For 20 crystals of three elements, the longitudinal speed of sound and elastic constant C33 were calculated in UPET at the PET-OMat-S level and are listed below.

| crystal | longitudinal speed of sound (km/s) | C33 (GPa) |
|---|---|---|
| Zr2Nb3N5 (I4/mmm) | 7.227 | 516 |
| WMoN2 (P6_3/mmc) | 7.167 | 739 |
| Nb2Al3Ni (P6_3/mmc) | 7.012 | 290 |
| CoNi4Si10 (R-3m) | 6.501 | 219 |
| NbWC (P3m1) | 5.884 | 436 |
| WMoC (R3m) | 5.746 | 482 |
| AlCoCu2 (P3m1) | 5.392 | 250 |
| Fe2CoNi (R-3m) | 5.215 | 332 |
| AlIn7P8 (P-42m) | 4.907 | 90 |
| Sc3HfCu8 (R3m) | 4.648 | 169 |
| MgPb2S3 (P-3m1) | 3.946 | 104 |
| AuRhSn2 (P-3m1) | 3.617 | 213 |
| Lu2BiSb (R-3m) | 3.136 | 81 |
| GePb2C (P-4m2) | 3.115 | 65 |
| SnPbTe2 (R-3m) | 3.013 | 53 |
| InAg2Au (P3m1) | 2.785 | 127 |
| In2AuSb3 (P-3m1) | 2.739 | 57 |
| K5Sr2Bi3 (I4/mmm) | 2.626 | 22 |
| GaTlBi2 (P3m1) | 2.513 | 58 |
| Cs3As2I9 (P-3m1) | 1.572 | 10 |

By and large, longitudinal speed of sound increases along with elastic constant C33 across these crystals. Against the tendency, WMoC shows a higher elastic constant C33 than Nb2Al3Ni (482 GPa vs. 290 GPa), while its longitudinal speed of sound is lower (5.746 km/s vs. 7.012 km/s). Another departure from the trend involves Fe2CoNi and CoNi4Si10. Although the elastic constant C33 of Fe2CoNi is higher (332 GPa versus 219 GPa), its longitudinal speed of sound of 5.215 km/s is lower than the value of 6.501 km/s for CoNi4Si10.